We calculated the in-plane Young's modulus, ionisation energy, band gap and mean nearest-neighbour distance of 8 single layers with vdW-DF-cx, using SIESTA 5.4.2, and collected the results in this table.

| crystal | in-plane Young's modulus (N/m) | ionisation energy (eV) | band gap (eV) | mean nearest-neighbour distance (Å) |
|---|---|---|---|---|
| CaI2 | 19.5 | 6.471 | 3.8 | 3.125 |
| PbI2 | 14.5 | 6.155 | 2.7 | 3.242 |
| CdI2 | 27.2 | 6.089 | 2.5 | 2.997 |
| GaSe | 71.0 | 5.810 | 2.1 | 2.478 |
| SnI2 | 16.2 | 5.704 | 2.2 | 3.196 |
| GaTe | 55.2 | 5.248 | 1.6 | 2.577 |
| P | 55.6 | 5.020 | 0.8 | 2.252 |
| As | 38.9 | 4.535 | 0.7 | 2.518 |

There is a general tendency here: the in-plane Young's modulus is mostly lower where the mean nearest-neighbour distance is larger. GaSe and P go against the trend. With 2.478 Å against 2.252 Å, GaSe has the larger mean nearest-neighbour distance, yet its in-plane Young's modulus of 71.0 N/m is higher than the 55.6 N/m of P. The mean in-plane Young's modulus is 19.4 N/m across the 4 crystals that contain iodine, compared with 55.2 N/m across the others.